### Crystals that contain magnesium: band gaps

Calculated with PBE in FLEUR: band gaps of 9 crystals that contain magnesium. Geometries were taken from PBEsol relaxations done before these calculations. Mean atomic mass is a property of the formula, not a result of these runs.

| crystal | structure | mean atomic mass (u) | band gap (eV) |
|---|---|---|---|
| Mg2Cd | Cmcm | 53.7 | 0.000 |
| Mg3Sb2P4 | P-43m | 48.9 | 0.000 |
| MgSc2Al | Heusler | 35.3 | 0.000 |
| MgCdHgS3 | P3m1 | 72.2 | 0.801 |
| Mg2TeS | P3m1 | 52.1 | 1.559 |
| CsRbMg2I3Br3 | P-6m2 | 88.7 | 3.470 |
| MgZn2O3 | P-3m1 | 33.8 | 1.970 |
| LuMg2 | cubic Laves | 74.5 | 0.000 |
| Sr2MgMoO6 | I4/m | 39.1 | 2.285 |

Across these crystals, band gap does not follow mean atomic mass in any clear way.